**Crystals of space group I4/mcm: volume per atom, formation energy and density**

For 9 crystals of space group I4/mcm, the volume per atom, formation energy and density were computed at the SevenNet-0 level with SevenNet. The table gives the results. Mean atomic masses are taken from the formulas and do not depend on the calculations.

| crystal | mean atomic mass (u) | volume per atom (Å³) | formation energy (eV/atom) | density (g/cm³) |
|---|---|---|---|---|
| SrTiO3 | 36.70 | 12.254 | −3.1846 | 4.97 |
| SrRuO3 | 47.34 | 12.545 | −1.7961 | 6.27 |
| SrHfO3 | 62.82 | 13.925 | −3.4254 | 7.49 |
| SrZrO3 | 45.37 | 14.387 | −3.2636 | 5.24 |
| KAgF3 | 40.79 | 16.894 | −1.8324 | 4.01 |
| KAuF4 | 52.01 | 18.600 | −1.7637 | 4.64 |
| AlAu2 | 140.31 | 18.645 | −0.3219 | 12.50 |
| Na2In | 53.60 | 32.382 | −0.0893 | 2.75 |
| Na2Li | 17.64 | 32.679 | 0.0510 | 0.90 |

The volume per atom is largest for Na2Li at 32.679 Å³ and smallest for SrTiO3 at 12.254 Å³. The table shows a tendency for the formation energy to rise along with the volume per atom. An exception appears between SrHfO3 (volume per atom 13.925 Å³, formation energy −3.4254 eV/atom) and SrTiO3 (volume per atom 12.254 Å³, formation energy −3.1846 eV/atom). The volume per atom is larger for SrHfO3, but its formation energy is lower. Averaged over the 4 crystals that contain oxygen, the volume per atom is 13.278 Å³. The remaining crystals average 23.840 Å³.